# Survey of crystals of space group R3c with respect to density, band gap and mean nearest-neighbour distance

This section reports calculated density, band gap and mean nearest-neighbour distance for 17 crystals of space group R3c. All values were obtained with HSE06 as implemented in the unnamed plane-wave code.

| crystal | density (g/cm³) | band gap (eV) | mean nearest-neighbour distance (Å) |
|---|---|---|---|
| CrBiO3 | 8.62 | 3.538 | 2.04 |
| InBiO3 | 8.43 | 4.381 | 2.13 |
| BiFeO3 | 8.28 | 3.507 | 2.00 |
| GdGaO3 | 8.10 | 5.594 | 2.01 |
| CdSnO3 | 7.51 | 2.499 | 2.08 |
| LiTaO3 | 7.45 | 5.414 | 1.94 |
| NaTaO3 | 7.06 | 4.340 | 2.03 |
| ZnSnO3 | 6.87 | 3.196 | 2.01 |
| ZnGeO3 | 6.53 | 3.712 | 1.89 |
| LiTaSe3 | 6.42 | 1.347 | 2.47 |
| YInO3 | 6.18 | 4.257 | 2.15 |
| ZnSiO3 | 5.62 | 5.846 | 1.82 |
| TiZnO3 | 5.23 | 4.645 | 1.88 |
| LiNbSe3 | 5.03 | 1.243 | 2.46 |
| LiNbO3 | 4.66 | 5.128 | 1.91 |
| ScCrO3 | 4.59 | 4.623 | 1.99 |
| MgTiO3 | 3.94 | 5.175 | 1.88 |

There is a general tendency for the mean nearest-neighbour distance to be smaller in crystals with a larger band gap. Not every pair follows the trend, however. GdGaO3 has a larger band gap than ZnGeO3, with 5.594 eV compared with 3.712 eV, but its mean nearest-neighbour distance of 2.01 Å is larger than the 1.89 Å of ZnGeO3.